Crystals of space group Cm and their estimated Vickers hardness, longitudinal speed of sound and Poisson's ratio

Here we compare 9 crystals of space group Cm. For each, the table gives the estimated Vickers hardness, longitudinal speed of sound and Poisson's ratio. These were calculated with PET-OMAD-S, using UPET 0.3.1.

```json
[
  {"crystal": "Si10GeC", "estimated Vickers hardness (GPa)": 8.46, "longitudinal speed of sound (km/s)": 7.9, "Poisson's ratio": 0.25},
  {"crystal": "AlGa3SbAs3", "estimated Vickers hardness (GPa)": 5.27, "longitudinal speed of sound (km/s)": 4.6, "Poisson's ratio": 0.26},
  {"crystal": "Al3Ga3InAs7", "estimated Vickers hardness (GPa)": 5.14, "longitudinal speed of sound (km/s)": 4.8, "Poisson's ratio": 0.27},
  {"crystal": "Al5SbAs3P", "estimated Vickers hardness (GPa)": 5.30, "longitudinal speed of sound (km/s)": 5.6, "Poisson's ratio": 0.27},
  {"crystal": "Al4Sb2AsP", "estimated Vickers hardness (GPa)": 4.93, "longitudinal speed of sound (km/s)": 5.3, "Poisson's ratio": 0.27},
  {"crystal": "Al5BP6", "estimated Vickers hardness (GPa)": 7.05, "longitudinal speed of sound (km/s)": 7.9, "Poisson's ratio": 0.28},
  {"crystal": "Al2In4SbAs5", "estimated Vickers hardness (GPa)": 3.97, "longitudinal speed of sound (km/s)": 4.2, "Poisson's ratio": 0.29},
  {"crystal": "AlIn5As6", "estimated Vickers hardness (GPa)": 3.95, "longitudinal speed of sound (km/s)": 4.1, "Poisson's ratio": 0.29},
  {"crystal": "In6SbAs3P2", "estimated Vickers hardness (GPa)": 3.75, "longitudinal speed of sound (km/s)": 4.0, "Poisson's ratio": 0.30}
]
```

The range of the Poisson's ratio runs from 0.25 for Si10GeC to 0.30 for In6SbAs3P2. The estimated Vickers hardness and the Poisson's ratio tend to move in opposite directions. A higher estimated Vickers hardness mostly comes with a lower Poisson's ratio. One exception is Al5BP6 against AlGa3SbAs3. Al5BP6 has the higher estimated Vickers hardness (7.05 GPa against 5.27 GPa). Yet its Poisson's ratio is higher: 0.28 against 0.26. Split the table into two groups. The 4 crystals that contain indium average 0.29 in Poisson's ratio. The rest average 0.27.